For 12 crystals that contain titanium, the table gives the minimum direct gaps that Quantum ESPRESSO yields at the revPBE level. The structures come from a prior relaxation with PBEsol. The mean atomic mass does not come from the calculations but follows from the formula.

```
crystal             mean atomic mass (u)  minimum direct gap (eV)
TiSi3O8 (P3m1)                        22                    4.451
TiSiO4 (P6_3mc)                       23                    4.144
Hf2TiSiO8 (I-4m2)                     47                    3.882
TiO2 (P6_222)                         27                    3.569
TiO2 (P3_121)                         27                    3.564
ZrTiPb2O6 (Pmm2)                      65                    2.395
ZrTiPb2O6 (P4/mmm)                    65                    2.390
TiSnPb2O6 (P4mm)                      68                    2.140
BaTi2PbO6 (P4mm)                      54                    2.131
TiSnO3 (Amm2)                         43                    1.911
HfTiPb2O6 (P4/mmm)                    74                    1.720
BaTiSO2 (P4/mmm)                      50                    0.910
```

The minimum direct gap reaches its maximum for TiSi3O8 (4.451 eV) and its minimum for BaTiSO2 (0.910 eV). Where the mean atomic mass is higher, the minimum direct gap is usually smaller. ZrTiPb2O6 (Pmm2) and TiSnO3 run against this tendency: ZrTiPb2O6 (Pmm2) has the higher mean atomic mass of the two (65 u against 43 u), yet its minimum direct gap, 2.395 eV, is larger than that of TiSnO3, 1.911 eV.